Using Quantum ESPRESSO and PBEsol, we calculated the minimum direct gap, ionisation energy and electron affinity of 15 films with (11-20) faces, and the table that follows lists them for each crystal. Before these calculations, all structures were relaxed with a different method, PBE.

```
crystal           crystal structure    film  minimum direct gap (eV)  ionisation energy (eV)  electron affinity (eV)
Li3LaSeC(11-20)                P3m1   6.1 Å                    0.995                    3.20                    2.25
Li2ZnCdP2(11-20)                R3m   6.3 Å                    0.906                    4.39                    3.54
SnPbTeSe(11-20)                 R3m   6.7 Å                    0.784                    4.55                    4.08
Y2O3(11-20)                   P-3m1   3.7 Å                    3.122                    4.67                    1.83
Pb2SeS(11-20)                  R-3m   8.6 Å                    1.304                    4.81                    3.53
Al2CS(11-20)                    R3m  10.4 Å                    0.900                    4.82                    3.93
CuAgCl2(11-20)                 P3m1   3.9 Å                    1.407                    5.22                    3.81
Al2PN(11-20)                   P3m1   5.2 Å                    1.567                    5.41                    4.05
AlGaAsN(11-20)                 P3m1   3.6 Å                    2.141                    5.51                    3.37
AlAs(11-20)                wurtzite   8.1 Å                    1.683                    5.54                    3.85
MgZnO2(11-20)                   R3m   8.2 Å                    1.805                    5.60                    3.81
CdZnS2(11-20)                  P3m1   8.0 Å                    2.022                    6.16                    4.14
BN(11-20)                  wurtzite   6.4 Å                    3.949                    6.53                    2.98
BaSrF4(11-20)                  R-3m   4.3 Å                    5.817                    6.92                    1.11
PbSb2O6(11-20)                P-31m  10.8 Å                    2.301                    7.25                    4.95
```

As a rule, though not without exceptions, the crystals whose minimum direct gap is larger are also those whose ionisation energy is higher. You can see an exception in Y2O3(11-20) and AlAs(11-20): Y2O3(11-20) has the larger minimum direct gap of the two, 3.122 eV compared with 1.683 eV, and still its ionisation energy (4.67 eV) is lower than that of AlAs(11-20) (5.54 eV).